### Calculated density, mean nearest-neighbour distance, band gap and maximum zone-centre phonon frequency without LO shift, crystals of space group I-4

The following table holds density, mean nearest-neighbour distance, band gap and maximum zone-centre phonon frequency without LO shift of 6 crystals of space group I-4, as computed with r2SCAN in the unnamed code.

| crystal | density (g/cm³) | mean nearest-neighbour distance (Å) | band gap (eV) | max. phonon at Γ, no LO shift (cm⁻¹) |
|---|---|---|---|---|
| MgCdPb2N4 | 7.9 | 2.143 | 0.0 | 543.78 |
| NbPS4 | 2.7 | 2.160 | 0.0 | 441.73 |
| Hg2GeSnAs4 | 6.9 | 2.528 | 0.0 | 248.69 |
| MgCdPb2P4 | 5.2 | 2.568 | 0.3 | 354.51 |
| MgCdPb2As4 | 6.0 | 2.651 | 0.0 | 286.79 |
| MgCdPb2Sb4 | 5.9 | 2.850 | 0.0 | 254.59 |

Among these crystals, MgCdPb2N4 shows the highest maximum zone-centre phonon frequency without LO shift (543.78 cm⁻¹), while Hg2GeSnAs4 shows the lowest (248.69 cm⁻¹). The table shows the maximum zone-centre phonon frequency without LO shift mostly running against the mean nearest-neighbour distance: larger mean nearest-neighbour distance, lower maximum zone-centre phonon frequency without LO shift. Not every pair follows the pattern. For MgCdPb2As4 and Hg2GeSnAs4, the mean nearest-neighbour distances are 2.651 Å and 2.528 Å, so MgCdPb2As4 has the larger mean nearest-neighbour distance, yet the maximum zone-centre phonon frequencies without LO shift are 286.79 cm⁻¹ and 248.69 cm⁻¹, and the maximum zone-centre phonon frequency without LO shift of MgCdPb2As4 is the higher one.

Whether each of these crystals can actually be made does not follow from the calculations, and some are known only on paper.